### Crystals of three elements compared by formation energy and minimum optical phonon frequency

Here are 9 crystals of three elements, each with its formation energy and minimum optical phonon frequency. None of these numbers is measured. They come from PBEsol calculations that I ran in the unnamed plane-wave code.

```
crystal           formation energy (eV/atom)  min. optical phonon at Γ (cm⁻¹)
VMnB2 (Amm2)                         −0.6877                            258.0
CaTiO3 (P4mm)                        −3.1992                            138.9
Hf2Nb3N5 (R-3m)                      −1.4598                             87.9
HfSnO4 (I4_1md)                      −2.5930                             64.7
SnPb2S3 (P-3m1)                      −0.5287                             45.8
Pt4GeTe5 (R-3m)                      −0.1634                             44.8
LuTlTe2 (I4/mcm)                     −0.7462                             28.0
BaPd4O8 (R-3m)                       −0.8087                           −143.8
SrHgCl3 (R3c)                        −1.5587                           −180.3
```

The highest minimum optical phonon frequency in the table belongs to VMnB2, at 258.0 cm⁻¹, and the lowest to SrHgCl3, at −180.3 cm⁻¹. Knowing the formation energy of a crystal in this table does not help much in guessing its minimum optical phonon frequency.

Any minus sign in the phonon column should be read as an imaginary frequency, and I take it as a sign that the structure is unstable in this form.